Crystals of space group I4mm: calculated elastic constant C11, Poisson's ratio, elastic constant C44 and density

Using GPAW at the PBEsol level, we calculated the elastic constant C11, Poisson's ratio, elastic constant C44 and density of 6 crystals of space group I4mm. The results are tabulated below.

\begin{tabular}{lrrrr}
\hline
crystal & C11 (GPa) & Poisson's ratio & C44 (GPa) & density (g/cm³) \\
\hline
YVAl6 & 188 & 0.191 & 78 & 3.73 \\
CdSnO2 & 101 & 0.381 & 21 & 6.14 \\
SrPdGe3 & 122 & 0.318 & 39 & 6.75 \\
CrAlMo & 331 & 0.291 & 90 & 7.02 \\
ZrIrSi3 & 187 & 0.398 & 31 & 7.70 \\
WSiGe & 386 & 0.188 & 178 & 11.12 \\
\hline
\end{tabular}

Of the crystals listed, ZrIrSi3 has the highest Poisson's ratio (0.398) and WSiGe the lowest (0.188). Sorting the table by elastic constant C44 shows the Poisson's ratio generally decreasing, with some exceptions. For CrAlMo and YVAl6 the pattern is reversed: CrAlMo has the higher elastic constant C44 (90 GPa vs 78 GPa) but the higher Poisson's ratio (0.291 vs 0.191).